This table gives the band gap and ionisation energy of 10 films that contain antimony. Every value was computed with PBE+D3 using GPAW 26.7.0. Structures used here were relaxed beforehand with PBE.

```
crystal            crystal structure                     film  band gap (eV)  ionisation energy (eV)
AlInSbP(11-20)                  P3m1                    6.4 Å          0.352                     4.8
Ga5Sb2As3(110)                     –  10 Å, Sb at the surface          0.379                     4.5
GaSb(110)                zinc blende                    8.8 Å          0.537                     4.6
Ge15Sb2N18(0001)                   –   8 Å, Sb at the surface          0.718                     4.9
InBSbP(11-20)                   P3m1                    7.9 Å          0.796                     4.7
Ga2InSbAs2(11-20)               P3m1                    8.6 Å          0.893                     4.8
Ga4In2SbAsP4(100)                  –   8 Å, Sb at the surface          1.164                     5.0
Ga2SbP(11-20)                      –   8 Å, Sb at the surface          1.330                     4.8
AlGaSbAs(11-20)                 P3m1                    4.2 Å          1.652                     5.2
Al2SbAs(11-20)                   R3m                    4.2 Å          1.744                     5.2
```

Values of band gap range from 0.352 eV for AlInSbP(11-20) up to 1.744 eV for Al2SbAs(11-20). Sorting by band gap shows a tendency: the larger the band gap, the higher the ionisation energy, with some departures. For GaSb(110) (band gap 0.537 eV, ionisation energy 4.6 eV) and AlInSbP(11-20) (band gap 0.352 eV, ionisation energy 4.8 eV), the tendency fails: the larger band gap belongs to GaSb(110), yet its ionisation energy is lower. Also against the trend: Ga2InSbAs2(11-20) has a larger band gap than Ge15Sb2N18(0001) (0.893 eV vs. 0.718 eV) but a lower ionisation energy (4.8 eV vs. 4.9 eV).